The table lists the density, minimum optical phonon frequency, formation energy and maximum zone-centre phonon frequency without LO shift of 8 crystals of space group P-3m1 that contain copper, which we calculate with PBEsol in the unnamed code.

| crystal | density (g/cm³) | min. optical phonon at Γ (cm⁻¹) | formation energy (eV/atom) | max. phonon at Γ, no LO shift (cm⁻¹) |
|---|---|---|---|---|
| Al5Cu | 3.59 | 19 | −0.0056 | 323 |
| ScGaCu2O4 | 5.41 | 51 | −1.8702 | 743 |
| Cu2Sn3 | 7.79 | 63 | 0.0651 | 167 |
| In3Cu2 | 8.27 | 70 | 0.0429 | 167 |
| Ga3Cu2 | 7.52 | 89 | −0.0693 | 232 |
| Cu3Pt2 | 13.05 | 95 | 0.1563 | 262 |
| AlCu2Ru | 8.31 | 97 | 0.0977 | 320 |
| Al3Cu2 | 4.77 | 126 | −0.1747 | 356 |

The density tends to rise with the formation energy: where the formation energy is higher, the density is mostly higher too. The tendency does not hold for Al5Cu and ScGaCu2O4. Although Al5Cu has the higher formation energy of the two, −0.0056 eV/atom against −1.8702 eV/atom, its density of 3.59 g/cm³ is lower than the 5.41 g/cm³ of ScGaCu2O4. The density is highest for Cu3Pt2, at 13.05 g/cm³, and lowest for Al5Cu, at 3.59 g/cm³.